## Computed minimum direct gap, ionisation energy and electron affinity for films with (110) faces

Below are the minimum direct gap, ionisation energy and electron affinity of 8 films with (110) faces. All values come from calculations with PBE in VASP. Before these calculations, all structures were relaxed with r2SCAN.

| crystal | crystal structure | film | minimum direct gap (eV) | ionisation energy (eV) | electron affinity (eV) |
|---|---|---|---|---|---|
| YN(110) | rock salt | 10.3 Å | 0.66 | 2.88 | 2.29 |
| InN(110) | zinc blende | 7.1 Å | 0.66 | 5.21 | 4.59 |
| K2O(110) | antifluorite | 11.2 Å | 1.15 | 2.50 | 1.43 |
| SnPbO3(110) | Cmcm | 12.4 Å | 1.79 | 5.39 | 3.62 |
| AlCuS2(110) | I-42d | 7.4 Å | 2.01 | 5.48 | 3.64 |
| TiO2(110) | P4_2/mnm | 13.0 Å | 2.10 | 7.32 | 5.22 |
| ZrSiO4(110) | I4_1/amd | 9.4 Å | 4.37 | 7.77 | 3.53 |
| LiCl(110) | rock salt | 8.9 Å | 5.03 | 6.63 | 1.60 |

Taken over the whole table, a larger minimum direct gap is mostly found together with a higher ionisation energy. With an ionisation energy of 5.21 eV, InN(110) exceeds K2O(110) (2.50 eV) in this respect, yet the minimum direct gap of InN(110), 0.66 eV, is smaller than that of K2O(110), 1.15 eV.